All entries in the table below, the distance to the site's neighbours and change in volume per atom of 13 point defects in crystals that contain tungsten, are results of calculations with PBE performed in the unnamed code.

```
crystal    crystal structure                                             defect  mean distance to neighbours (Å)  change in volume (%)
TaWN2                   Pmm2                          O-doped, cell of 24 atoms                           2.2689                   0.4
WMoO6                   P4mm                         Nb-doped, cell of 32 atoms                           1.9376                   1.0
WMoSi4                    P2                         Nb-doped, cell of 36 atoms                           2.6493                   0.6
WSi2                  P6_222                         Ga-doped, cell of 27 atoms                           2.6627                   0.7
TiW7                    P2/m                          V-doped, cell of 32 atoms                           2.7294                  −0.5
TaW2                    Fmmm  4.17% Nb, −1.2% biaxial strain in the (001) plane                           2.9680                   0.3
VW2N3                   Amm2                                             25% Sn                           2.2717                   5.0
TiRu2WO8                Cmm2                                            3.12% F                           2.1748                   0.7
HfWN2                  P-6m2                                           11.1% Zr                           2.3666                   0.2
ZrWMo2Si4               Pmm2                         Ag-doped, cell of 32 atoms                           2.6038                   0.7
Ti9WGe6                 Amm2                         Si-doped, cell of 32 atoms                           2.7188                  −0.4
W3MoO12                   P4                         Nb-doped, cell of 32 atoms                           1.9359                   2.7
W                        bcc                         Mo-doped, cell of 32 atoms                           2.7536                  −0.1
```

There is a general tendency for the change in volume per atom to be smaller where the distance to the site's neighbours is larger. Compare Ga-doped WSi2 with O-doped TaWN2. Although Ga-doped WSi2 has the larger distance to the site's neighbours (2.6627 Å versus 2.2689 Å), its change in volume per atom of 0.7 % is larger than that of O-doped TaWN2, which is 0.4 %. The change in volume per atom is largest for VW2N3 with 25% Sn (5.0 %) and smallest for V-doped TiW7 (−0.5 %). Compare O-doped TaWN2 and VW2N3 with 25% Sn: the distance to the site's neighbours is 2.2689 Å and 2.2717 Å, nearly identical, whereas the change in volume per atom is 0.4 % and 5.0 %. The 3 crystals that contain nitrogen have a mean change in volume per atom of 1.9 %, the others one of 0.6 %.